**The volume per atom, minimum direct gap, effective electron mass and formation energy of crystals of space group Pm**

The table summarizes PBE results from SIESTA 5.4.2 for the volume per atom, minimum direct gap, effective electron mass and formation energy of 12 crystals of space group Pm.

```
crystal      volume per atom (Å³)  minimum direct gap (eV)  electron mass (mₑ)  formation energy (eV/atom)
La2LuYO6                   15.063                    4.141                 1.2                       -3.59
BaZr2PbO6                  15.105                    3.475                 0.7                       -2.98
LaYH2O4                    12.442                    4.033                 0.5                       -2.65
YBiH2O4                    12.248                    3.047                 0.5                       -1.91
RbNaH2O2                   17.047                    2.495                 0.5                       -1.33
HgPb3SeS3                  32.196                    1.282                 0.5                       -0.51
Zn3GeTeSe2S                24.999                    1.367                 0.3                       -0.45
Ge2SiN4                    12.203                    2.352                 0.3                       -0.40
HfGe2N4                    14.384                    1.288                 0.3                       -0.53
ScAl2InN4                  12.847                    2.245                 0.3                       -1.20
Mg3HgSeS3                  25.032                    1.493                 0.2                       -1.20
Mg3CdHg2Te6                35.101                    0.813                 0.1                       -0.57
```

The highest formation energy in the table belongs to Ge2SiN4 (-0.40 eV/atom), and the lowest to La2LuYO6 (-3.59 eV/atom). In this set the formation energy and the minimum direct gap pull in opposite directions: where the formation energy is higher, the minimum direct gap is mostly smaller. Ge2SiN4 does not fit this tendency: its formation energy is higher than that of Mg3CdHg2Te6 (-0.40 eV/atom against -0.57 eV/atom), yet its minimum direct gap is larger (2.352 eV against 0.813 eV). On average, the formation energy comes to -2.49 eV/atom for the 5 crystals that contain oxygen and to -0.69 eV/atom for the others. It is worth keeping in mind that such calculations say nothing about whether every one of these crystals can be made. Some are known only on paper.